Formation energy and mean nearest-neighbour distance of crystals that contain niobium

This table contains calculated values of the formation energy and mean nearest-neighbour distance for 11 crystals that contain niobium. The calculations were made with PBE in VASP.

| crystal | formation energy (eV/atom) | mean nearest-neighbour distance (Å) |
|---|---|---|
| Ta2NbVO10 (Pm) | -2.617 | 1.8258 |
| LaNb2AlO8 (C2) | -2.855 | 1.9220 |
| TiNbN2 (R3m) | -1.056 | 2.0057 |
| Nb4C4N (Cm) | -0.305 | 2.1458 |
| Nb3Ru2C2N3 (Amm2) | -0.289 | 2.1950 |
| HfNb2C3 (C2/m) | -0.766 | 2.2568 |
| Nb2MnSi6 (C222) | -0.428 | 2.5197 |
| Nb2Co3Ag (R-3m) | 0.178 | 2.5760 |
| TaNb3Ru4 (Cmmm) | -0.286 | 2.6869 |
| TiNb3 (Fm-3m) | 0.033 | 2.8482 |
| Zr5Nb (Pmmm) | 0.106 | 3.0236 |

Zr5Nb has the largest mean nearest-neighbour distance of the table, 3.0236 Å, and Ta2NbVO10 the smallest, 1.8258 Å. A tendency is seen for the formation energy to be higher in crystals whose mean nearest-neighbour distance is larger. This does not hold for HfNb2C3 and Nb4C4N. The mean nearest-neighbour distance of HfNb2C3 is larger, 2.2568 Å against 2.1458 Å, while its formation energy is lower, -0.766 eV/atom against -0.305 eV/atom.